The table lists the maximum zone-centre phonon frequency without LO shift and birefringence of 11 crystals of space group R-3m. All values were calculated with PBEsol in the unnamed plane-wave code.

\begin{tabular}{lrr}
\hline
crystal & max. phonon at Γ, no LO shift (cm⁻¹) & birefringence, extraordinary less ordinary index \\
\hline
Ba3P2O8 & 1021 & -0.004 \\
Ca3Ta2O8 & 910 & 0.042 \\
Sr3Ta2O8 & 890 & 0.038 \\
Ba3Ta2O8 & 868 & 0.036 \\
Ba3As2O8 & 812 & 0.022 \\
AlAgO2 & 693 & -0.170 \\
GaAlN2 & 684 & 0.010 \\
Li5NCl2 & 654 & -0.023 \\
Sc2GaInN4 & 629 & -0.065 \\
YScIn2N4 & 578 & -0.099 \\
RbLaS2 & 238 & -0.275 \\
\hline
\end{tabular}

Where the birefringence is higher, the maximum zone-centre phonon frequency without LO shift is mostly higher too. Compare Ba3Ta2O8 with Ba3P2O8. With 0.036 against -0.004, Ba3Ta2O8 has the higher birefringence. Its maximum zone-centre phonon frequency without LO shift, however, is lower, at 868 cm⁻¹ against 1021 cm⁻¹.